Computed maximum zone-centre phonon frequency without LO shift, volume per atom, minimum optical phonon frequency and formation energy across crystals of two elements

We report the maximum zone-centre phonon frequency without LO shift, volume per atom, minimum optical phonon frequency and formation energy of 8 crystals of two elements, calculated at the revPBE level with GPAW 26.7.0.

```
crystal     structure  max. phonon at Γ, no LO shift (cm⁻¹)  volume per atom (Å³)  min. optical phonon at Γ (cm⁻¹)  formation energy (eV/atom)
Al2Ru          I4/mmm                                428.32                14.242                            240.7                       -0.65
Al2Mo          I4/mmm                                303.33                15.663                            236.7                       -0.09
HfO2         fluorite                                563.39                11.186                            231.6                       -3.20
ZrO2         fluorite                                546.87                11.224                            210.7                       -3.20
Mg2Pt    antifluorite                                263.27                21.099                            187.4                       -0.61
NbP            I4_1md                                377.97                16.126                            178.3                       -1.01
CuRu           P4/mmm                                234.21                13.352                            147.1                        0.37
ZrO2         P4_2/nmc                                612.43                11.675                             54.2                       -3.24
```

Among these crystals, CuRu has the highest formation energy (0.37 eV/atom) and ZrO2 (P4_2/nmc) the lowest (-3.24 eV/atom). Crystals with a higher formation energy tend to have a lower maximum zone-centre phonon frequency without LO shift.

An exception appears for Al2Ru and NbP, where Al2Ru has the higher formation energy (-0.65 eV/atom against -1.01 eV/atom) but a higher maximum zone-centre phonon frequency without LO shift (428.32 cm⁻¹ against 377.97 cm⁻¹). On average, the formation energy is -3.21 eV/atom for the 3 crystals that contain oxygen and -0.40 eV/atom for the others.